Using the unnamed code, the density of states near the Fermi level, defect formation energy and maximum shift of a host atom were calculated at the r2SCAN level for 13 point defects in crystals that contain nitrogen, and the values are summarised in the following table.

```
crystal,crystal structure,defect,DOS within 0.4 eV of the Fermi level (states/eV per atom),defect formation energy (eV),max. shift of a host atom (Å)
HfTi7N4,Amm2,"Ti vacancy (site 3 of 4), cell of 23 atoms",0.55,4.0,0.11
TaNbCN,Pmm2,"C vacancy, cell of 31 atoms",0.45,1.7,0.05
Ti5SnN6,C2/m,"N vacancy (next to 2 Sn and 4 Ti), cell of 23 atoms",0.44,1.7,0.15
Nb2CN,Pmm2,"Nb vacancy (next to 4 C and 2 N), cell of 31 atoms",0.42,4.4,0.20
Hf3N2,R-3m,"Hf vacancy (6-fold site), cell of 34 atoms",0.39,0.6,0.13
Ti3CN2,P-3m1,"C vacancy, cell of 23 atoms",0.37,1.4,0.08
WMoN2,Pmc2_1,"N vacancy (next to 2 Mo and 4 W), cell of 31 atoms",0.37,2.1,0.09
ZrHfTi2N4,I-4m2,"Ti vacancy (site 2 of 2), cell of 31 atoms",0.36,2.4,0.10
TiNbCN,C2/m,"N vacancy (next to 2 Nb and 4 Ti), cell of 31 atoms",0.36,2.4,0.09
Nb2WCN2,P3m1,"C vacancy, cell of 23 atoms",0.32,3.5,0.02
Zr7HfN8,C2/m,"H interstitial, cell of 33 atoms",0.31,1.3,0.13
TiNb3N4,P-6m2,"O interstitial, cell of 33 atoms",0.29,1.0,0.13
ZrHfCN,P4/mmm,"N interstitial, cell of 33 atoms",0.21,2.9,0.23
```

Within this set, the defect formation energy does not vary with the density of states near the Fermi level in any systematic way. At 0.55 states/eV per atom, the density of states near the Fermi level of the Ti vacancy in HfTi7N4 is the highest in the set. The lowest value, 0.21 states/eV per atom, belongs to the N interstitial in ZrHfCN. All defects are treated in the neutral charge state, with the elemental phases as the reservoirs for added or removed atoms.